**Computed Debye temperature, bulk modulus and density for a set of crystals that contain gallium**

The following table gives 11 crystals that contain gallium together with their Debye temperature, bulk modulus and density, as obtained from SevenNet-l3i5 calculations run in SevenNet.

| crystal | elastic Debye temperature (K) | bulk modulus (GPa) | density (g/cm³) |
|---|---|---|---|
| Al3Ga3As2P4 (Cm) | 381.34 | 73.9 | 3.61 |
| Sc2GaInS6 (R3) | 304.10 | 71.2 | 3.66 |
| AlGa4SbP4 (Cm) | 349.01 | 67.5 | 4.09 |
| MgGa2O4 (spinel) | 564.98 | 160.9 | 5.01 |
| AlGaSnO5 (P2/m) | 534.50 | 149.6 | 5.24 |
| AlGa2InO6 (Pm) | 457.54 | 142.2 | 5.46 |
| AlGa4InN6 (Cm) | 558.56 | 165.8 | 5.74 |
| ScGa3 (Cu3Au type) | 231.41 | 67.0 | 6.02 |
| LuAlGa2O6 (Cm) | 470.22 | 140.8 | 6.16 |
| Mn2CrGaN (P4/mmm) | 522.88 | 188.0 | 7.52 |
| LuGaO3 (P6_3cm) | 453.31 | 170.4 | 8.07 |

If you sort the table by Debye temperature, you will find that a higher Debye temperature generally means a higher bulk modulus. Not every pair follows this pattern. Compare MgGa2O4 and Mn2CrGaN: MgGa2O4 has the higher Debye temperature, 564.98 K to 522.88 K, and still its bulk modulus, 160.9 GPa, is lower than the 188.0 GPa of Mn2CrGaN. Of all the crystals in the table, Mn2CrGaN has the highest bulk modulus, at 188.0 GPa, and ScGa3 the lowest bulk modulus, at 67.0 GPa.